**Crystals of two elements: mean nearest-neighbour distance and density**

The table below lists the mean nearest-neighbour distance and density of 15 crystals of two elements, as calculated with PW91 in GPAW. Unlike the other columns, the mean atomic mass is not calculated but obtained from the formula of each crystal.

| crystal | mean atomic mass (u) | mean nearest-neighbour distance (Å) | density (g/cm³) |
|---|---|---|---|
| LiMg (P4/mmm) | 15.62 | 2.980 | 1.274 |
| BP (zinc blende) | 20.89 | 1.969 | 2.950 |
| Si3Ge (P-4m2) | 39.22 | 2.388 | 3.069 |
| Li3Ag (I4/mmm) | 32.17 | 2.848 | 3.168 |
| Li3Pd (I4/mmm) | 31.81 | 2.705 | 3.552 |
| CsH (CsCl type) | 66.96 | 3.318 | 3.952 |
| InF3 (R-3c) | 42.95 | 2.096 | 4.445 |
| ZrB2 (P6/mmm) | 37.61 | 2.067 | 6.094 |
| ZrC (NiAs type) | 51.62 | 2.351 | 6.608 |
| TiPd (CsCl type) | 77.14 | 2.749 | 8.009 |
| Nb3Sb (Pm-3n) | 100.12 | 2.721 | 9.003 |
| Au2S (Pn-3m) | 142.00 | 2.320 | 9.194 |
| CuPd (CsCl type) | 84.98 | 2.614 | 10.259 |
| ReB2 (P6_3/mmc) | 69.28 | 1.961 | 12.538 |
| NbW (CsCl type) | 138.37 | 2.802 | 13.566 |

The largest mean nearest-neighbour distance in the table belongs to CsH (3.318 Å), the smallest to ReB2 (1.961 Å). No consistent connection between the density and the mean nearest-neighbour distance can be discerned in these data.